Computed density of states near the Fermi level and Fermi velocity of crystals of space group I4/mmm

We run PBE calculations in GPAW on 8 crystals of space group I4/mmm and collect their density of states near the Fermi level and Fermi velocity in the table below. We take the crystal structures as relaxed beforehand with PBEsol, and compute everything here on top of them. One column is not a calculated result: the mean atomic mass, which we read off the formula.

| crystal | DOS within 0.2 eV of the Fermi level (states/eV per atom) | mean atomic mass (u) | mean Fermi velocity (×10⁵ m/s) |
|---|---|---|---|
| Ni2Cu | 1.351 | 60.31 | 2.333 |
| Co2NiCu | 1.121 | 60.03 | 2.716 |
| Ti2AlCu | 1.161 | 46.57 | 3.217 |
| TaNi2 | 0.435 | 99.45 | 4.198 |
| TiAl3 | 0.436 | 32.20 | 4.610 |
| TaPd3 | 0.357 | 125.05 | 5.334 |
| CaN2 | 0.440 | 22.70 | 5.511 |
| PtBi2 | 0.434 | 204.35 | 7.614 |

Fermi velocity and density of states near the Fermi level tend to pull in opposite directions here: a higher Fermi velocity usually comes with a lower density of states near the Fermi level. Compare CaN2 with TaNi2. With 5.511 ×10⁵ m/s against 4.198 ×10⁵ m/s, CaN2 has the higher Fermi velocity, yet its density of states near the Fermi level of 0.440 states/eV per atom comes out higher than the 0.435 states/eV per atom we find for TaNi2. Group the 3 crystals that contain copper together, and their mean density of states near the Fermi level comes to 1.211 states/eV per atom. The rest come to 0.420 states/eV per atom.